Below are the effective electron mass and band gap of 8 crystals that contain hafnium. None of these numbers comes from experiment. They were all calculated in GPAW 26.7.0 at the LDA level. Before these calculations, each structure was relaxed with PBEsol.

| crystal | structure | electron mass (mₑ) | band gap (eV) |
|---|---|---|---|
| HfSiO4 | P2 | 0.66 | 4.6 |
| HfGeO4 | P2/c | 0.57 | 3.5 |
| BaHf2PbO6 | Pmm2 | 0.95 | 3.5 |
| Sr2ZrHfO6 | Pmm2 | 0.57 | 3.4 |
| HfTi2SnO8 | P2 | 1.21 | 3.1 |
| HfGeO4 | P2_1/c | 0.43 | 2.5 |
| HfSiSn2O8 | Immm | 0.30 | 2.0 |
| HfWO5 | Pmc2_1 | 1.56 | 0.6 |

Which crystal has the largest effective electron mass? It is HfWO5, at 1.56 mₑ. The smallest belongs to HfSiSn2O8, at 0.30 mₑ. In this table, knowing the band gap of a crystal tells you little about its effective electron mass. The two are not clearly linked.